For 8 crystals of two elements, the maximum atomic spin moments were calculated with LDA, using Quantum ESPRESSO. The results are given in the table below. All calculations use crystal structures that had previously been relaxed with rev-vdW-DF2. The column of mean atomic mass requires no calculation, as it is determined by the formula.

```
crystal           mean atomic mass (u)  max. spin moment of an atom (μB)
CrS2 (I-42d)                     38.71                              1.72
CrCl3 (R-3)                      39.59                              2.63
CrCl3 (C2/m)                     39.59                              2.63
CrS2 (Fd-3m)                     38.71                              2.01
MnBr2 (rutile)                   71.58                              4.37
MnCl2 (R-3m)                     41.95                              4.33
FeTe2 (P6_3/mmc)                103.68                              1.80
MoCl3 (C2/m)                     50.58                              0.28
```

There is no clear tendency linking the mean atomic mass to the maximum atomic spin moment here. Although the maximum atomic spin moment of MnBr2 (4.37 μB) is close to that of MnCl2 (4.33 μB), their mean atomic mass differs clearly: 71.58 u against 41.95 u.